### Crystals that contain magnesium: calculated formation energy, band gap and volume per atom

In this example we consider 9 crystals that contain magnesium. For each of them the formation energy, band gap and volume per atom were calculated at the TPSS level using VASP 6.6.1, and the results are collected in the following table.

| crystal | formation energy (eV/atom) | band gap (eV) | volume per atom (Å³) |
|---|---|---|---|
| MgGeN2 (P3m1) | -0.44 | 0.2 | 12.038 |
| MgZn3O4 (I-42m) | -1.75 | 1.3 | 12.082 |
| MgSiAs2 (I-42d) | -0.34 | 1.2 | 23.797 |
| Mg6SiSn2 (Immm) | -0.17 | 0.0 | 24.589 |
| Mg6As2PBr3 (R32) | -0.81 | 0.8 | 25.839 |
| MgSe (P6_3mc) | -1.34 | 2.8 | 26.767 |
| Mg3CdSe4 (Cm) | -1.16 | 2.1 | 27.482 |
| MgAlSe2I (P2/m) | -0.77 | 1.3 | 28.061 |
| MgIn2Pb (P6_3/mmc) | 0.09 | 0.0 | 28.774 |

The formation energy ranges from -1.75 eV/atom for MgZn3O4 to 0.09 eV/atom for MgIn2Pb. When we compare band gap and formation energy, we find that they tend to move in opposite directions: a larger band gap mostly goes with a lower formation energy. The tendency does not hold for every pair. Compare Mg3CdSe4 and MgZn3O4: Mg3CdSe4 has the larger band gap (2.1 eV against 1.3 eV), while its formation energy is higher (-1.16 eV/atom against -1.75 eV/atom). It is useful to divide the table into two groups. For the 3 crystals that contain selenium, the mean formation energy is -1.09 eV/atom. For the other crystals it is -0.57 eV/atom.